Calculated effective hole mass and lattice parameter a of crystals of space group I-42m that contain sulfur

The following table gives calculated values of effective hole mass and lattice parameter a for 7 crystals of space group I-42m that contain sulfur. The calculations were carried out in VASP at the PBE level.

| crystal | hole mass (mₑ) | a (Å) |
|---|---|---|
| KLi2PS4 | 2.363 | 6.51 |
| ZnAg2SiS4 | 1.077 | 5.32 |
| InTl2SbS4 | 0.602 | 7.87 |
| Zr2HfTiS8 | 0.565 | 6.19 |
| Mg2ZnCdS4 | 0.508 | 5.71 |
| BaZrAl2S6 | 0.385 | 6.44 |
| Li2Cu2SnS4 | 0.298 | 5.88 |

The lattice parameter a of InTl2SbS4, 7.87 Å, is the largest in the set, whereas that of ZnAg2SiS4, 5.32 Å, is the smallest. No evident connection between the lattice parameter a and the effective hole mass can be read from the table. For KLi2PS4 the lattice parameter a is 6.51 Å and for BaZrAl2S6 it is 6.44 Å, so the two hardly differ, yet the effective hole mass amounts to 2.363 mₑ in the first case and 0.385 mₑ in the second.